Computed band gaps of crystals of three elements

The table lists the band gaps of 12 crystals of three elements, calculated with r2SCAN in Quantum ESPRESSO. The calculations start from structures previously relaxed with PBE. Unlike the other columns, the mean atomic mass is derived from the formula rather than calculated.

| crystal | structure | band gap (eV) | mean atomic mass (u) |
|---|---|---|---|
| W3MoO12 | Pmm2 | 0.45 | 52 |
| LaYBr6 | P-6 | 3.56 | 88 |
| ZrMnO3 | R3c | 3.31 | 39 |
| MgSiP2 | P3m1 | 0.00 | 29 |
| FeNi2Mo | P4/mmm | 0.00 | 67 |
| Au2BrCl | P3m1 | 0.28 | 127 |
| TiVO4 | Cmmm | 0.00 | 27 |
| LaIO | P4/nmm | 4.46 | 94 |
| Zn2NiPd | P4/mmm | 0.00 | 74 |
| Rb3BrCl2 | P-6m2 | 4.70 | 68 |
| CdNiS2 | P3m1 | 0.00 | 59 |
| SrReH9 | P6_3/mmc | 4.14 | 26 |

The 3 crystals that contain nickel have a mean band gap of 0.00 eV, compared with 2.32 eV for the others. In this table, the band gap and the mean atomic mass vary largely independently of each other.